Here we collect 15 crystals of two elements together with their estimated Vickers hardness, density and elastic constant C44. Every value was calculated with PET-OMAD-S, using UPET 0.3.1.

| crystal | structure | estimated Vickers hardness (GPa) | density (g/cm³) | C44 (GPa) |
|---|---|---|---|---|
| InAs | wurtzite | 3.67 | 5.572 | 21.4 |
| Si7Sn5 | P3m1 | 3.69 | 4.284 | 18.6 |
| InP | wurtzite | 4.52 | 4.761 | 26.2 |
| Si3Sn | P-4m2 | 5.34 | 3.633 | 44.5 |
| Si7Sn | R3m | 5.96 | 3.031 | 33.1 |
| Sn3N4 | I-43d | 6.35 | 6.659 | 76.1 |
| GaP | zinc blende | 6.81 | 4.159 | 58.8 |
| Si2Ge | P3m1 | 7.17 | 3.429 | 42.5 |
| Si3Ge | P3m1 | 7.22 | 3.163 | 40.2 |
| Si9C | I-4 | 9.86 | 2.509 | 79.5 |
| BSb | zinc blende | 10.72 | 6.179 | 87.8 |
| BAs | wurtzite | 15.97 | 5.213 | 88.5 |
| AlN | wurtzite | 17.68 | 3.252 | 104.1 |
| SiC | zinc blende | 26.00 | 3.218 | 223.5 |
| SnC7 | P-43m | 28.78 | 5.292 | 237.0 |

Crystals with a higher estimated Vickers hardness mostly have a higher elastic constant C44 as well. Si3Ge and Sn3N4 go against this. Although Si3Ge has the higher estimated Vickers hardness of the two (7.22 GPa and 6.35 GPa), its elastic constant C44 of 40.2 GPa is lower than the 76.1 GPa of Sn3N4. Of all the crystals in the table, SnC7 has the highest estimated Vickers hardness, 28.78 GPa, and InAs the lowest, 3.67 GPa.